The table below gives the shear modulus, bulk modulus and mean nearest-neighbour distance of 10 crystals that contain iridium. All values were obtained from SevenNet-0 calculations carried out in SevenNet.

```
crystal            shear modulus (GPa)  bulk modulus (GPa)  mean nearest-neighbour distance (Å)
Co6PdIr3 (Pm)                       68               217.8                                2.503
Y2MgAlIr2 (Pmma)                    24               109.9                                2.756
Co6Pd3Ir (Pm)                       61               169.6                                2.524
PtIrO4 (P-42_1m)                    56               236.4                                1.990
Ni3Pd2Ir3Si4 (Pm)                   34               198.8                                2.326
SrCaIr3O8 (R3m)                     27               100.1                                2.085
Co3PdIr (P2/m)                      67               195.4                                2.503
TiIrRu2O8 (P2/m)                    66               231.7                                1.973
CoIr3Ru2 (Amm2)                     59               302.6                                2.650
Ni2IrRuSi4 (Pm)                     50               189.7                                2.360
```

No clear relationship between the bulk modulus and the mean nearest-neighbour distance is apparent in this table.